The 10 films that contain scandium below are listed with their work function, density of states near the Fermi level and surface energy, computed by PBE in SIESTA.

| crystal | crystal structure | film | work function (eV) | DOS within 0.2 eV of the Fermi level (states/eV per atom) | surface energy (J/m²) |
|---|---|---|---|---|---|
| ScV2BrN2(11-20) | P-6m2 | 7.8 Å | 3.372 | 0.77 | 0.647 |
| LaScSi(100) | I4/mmm | 6.5 Å | 2.512 | 1.47 | 1.265 |
| ScN(001) | rock salt | 13.6 Å | 3.276 | 0.01 | 1.276 |
| Sc2VN3(10-10) | P-3m1 | 5.3 Å | 2.608 | 0.56 | 2.392 |
| ScNi2Si2(100) | I4/mmm | 3.8 Å | 4.223 | 0.69 | 1.938 |
| ScBN2(001) | C2/m | 9.9 Å | 4.343 | 0.13 | 0.534 |
| Sc2Co(101) | I4/mcm | 10.5 Å | 2.693 | 1.22 | 1.517 |
| ScRu(110) | CsCl type | 4.5 Å | 3.321 | 1.77 | 1.964 |
| ScHf3(0001) | P6_3/mmc | 7.6 Å | 3.572 | 1.86 | 1.876 |
| La3ScIn2(10-10) | P-3m1 | 4.8 Å | 2.487 | 1.52 | 0.968 |

The data show no systematic dependence of surface energy on density of states near the Fermi level.